Table of degree of spin polarisation near the Fermi level and Fermi velocity for crystals of space group P-3m1

For 7 crystals of space group P-3m1, the table lists degree of spin polarisation near the Fermi level and Fermi velocity as calculated at the PBE level in Quantum ESPRESSO. Unlike the other columns, the mean atomic mass is fixed by the formula.

```
crystal  mean atomic mass (u)  degree of spin polarisation (%)  mean Fermi velocity (×10⁵ m/s)
CrWN2                      66                             2.37                            4.39
FeCo3                      58                            67.90                            2.65
FePd2                      90                            63.68                            4.29
CrNiTe2                    91                            30.54                            3.72
MnZnTe2                    94                             8.69                            4.04
Ni2Pt                     104                            76.16                            2.73
Al3Co                      35                            24.44                            4.30
```

As a rule, a higher degree of spin polarisation near the Fermi level goes with a lower Fermi velocity here, with some exceptions. FePd2 and CrNiTe2 go against this: FePd2 has the higher degree of spin polarisation near the Fermi level of the two (63.68 % against 30.54 %), yet its Fermi velocity is higher (4.29 ×10⁵ m/s against 3.72 ×10⁵ m/s). Ni2Pt has the highest degree of spin polarisation near the Fermi level in the table, at 76.16 %, and CrWN2 the lowest, at 2.37 %.